Minimum direct gaps across a set of crystals that contain indium

The table summarizes LAK results from VASP 6.6.1 for the minimum direct gaps of 11 crystals that contain indium. All calculations start from structures that had already been relaxed with PBEsol. The mean atomic mass is not a calculated result but follows directly from the chemical formula.

| crystal | structure | minimum direct gap (eV) | mean atomic mass (u) |
|---|---|---|---|
| ScInO3 | R32 | 4.0 | 42 |
| InF3 | P321 | 5.2 | 43 |
| ScAlIn2N4 | R3m | 2.5 | 45 |
| InCuO2 | P6_3/mmc | 1.4 | 53 |
| GaInN2 | P-4m2 | 1.0 | 53 |
| In5Cl9 | R-3c | 3.3 | 64 |
| Ga3In2As3P2 | Imm2 | 1.2 | 73 |
| In5CuSe8 | P-42m | 0.7 | 91 |
| InAs | zinc blende | 0.6 | 95 |
| AlGaIn2Sb4 | R3m | 0.3 | 102 |
| GaIn2Sb3 | I-4m2 | 0.3 | 111 |

In this set the mean atomic mass and the minimum direct gap pull in opposite directions: where the mean atomic mass is higher, the minimum direct gap is mostly smaller. In5Cl9 does not fit this tendency: its mean atomic mass is higher than that of InCuO2 (64 u against 53 u), yet its minimum direct gap is larger (3.3 eV against 1.4 eV). The mean minimum direct gap is 0.7 eV among the 4 crystals that contain gallium and 2.5 eV among the rest.